Calculated formation energy and mean nearest-neighbour distance for crystals of space group P-6m2

This table reports the formation energy and mean nearest-neighbour distance of 8 crystals of space group P-6m2, calculated with PET-MAD-S 1.6 using UPET 0.3.1. Mean atomic masses were obtained from the formulas and are not outputs of the calculations.

| crystal | formation energy (eV/atom) | mean atomic mass (u) | mean nearest-neighbour distance (Å) |
|---|---|---|---|
| SnBiF | -0.74 | 115.6 | 2.8610 |
| Y2InAs3 | -1.07 | 86.2 | 2.9060 |
| TaNbP2 | -1.07 | 84.0 | 2.5356 |
| Ba2Hf2P3F3 | -2.16 | 78.2 | 2.5481 |
| TaNb6N7 | -1.37 | 59.7 | 2.2298 |
| LiInPCl | -0.51 | 47.0 | 2.4011 |
| Na4SrCS | -0.05 | 32.0 | 2.7020 |
| ScAlN2 | -1.67 | 25.0 | 2.0351 |

The smallest mean nearest-neighbour distance is found for ScAlN2 (2.0351 Å), the largest mean nearest-neighbour distance for Y2InAs3 (2.9060 Å). There is a general tendency for the mean atomic mass to be higher where the mean nearest-neighbour distance is larger. Compared with TaNbP2, Na4SrCS has a larger mean nearest-neighbour distance (2.7020 Å vs. 2.5356 Å) and still a lower mean atomic mass (32.0 u vs. 84.0 u), contrary to the trend.